The table holds 13 crystals that contain arsenic. It lists their densities of states near the Fermi level. GPAW was used to compute these with r2SCAN. All structures had been relaxed with PBE before this step. The mean atomic mass is a property of the formula. The calculations do not produce it.

| crystal | mean atomic mass (u) | DOS within 0.2 eV of the Fermi level (states/eV per atom) |
|---|---|---|
| Ce2AlCo2As (P4mm) | 83 | 1.222 |
| VAs (NiAs type) | 63 | 0.688 |
| LiCoAs (P4/nmm) | 47 | 0.666 |
| Cd2BiAsTe6 (P31m) | 127 | 0.550 |
| CuSnAs2 (I-42d) | 83 | 0.539 |
| In2AsP (R-3m) | 84 | 0.530 |
| BaFe2As2 (I4/mmm) | 80 | 0.484 |
| MoAs (P6_3/mmc) | 85 | 0.461 |
| GaAs (NiAs type) | 72 | 0.409 |
| AlAs (rock salt) | 51 | 0.366 |
| Na4Hg2SbAs (Amm2) | 86 | 0.304 |
| CaAlAgAs2 (Pmmm) | 65 | 0.304 |
| MgGeAsP (R3m) | 51 | 0.286 |

Of all crystals here, Ce2AlCo2As has the highest density of states near the Fermi level. Its value is 1.222 states/eV per atom. The lowest density of states near the Fermi level is that of MgGeAsP, at 0.286 states/eV per atom. There is no clear trend of the density of states near the Fermi level with the mean atomic mass in this table.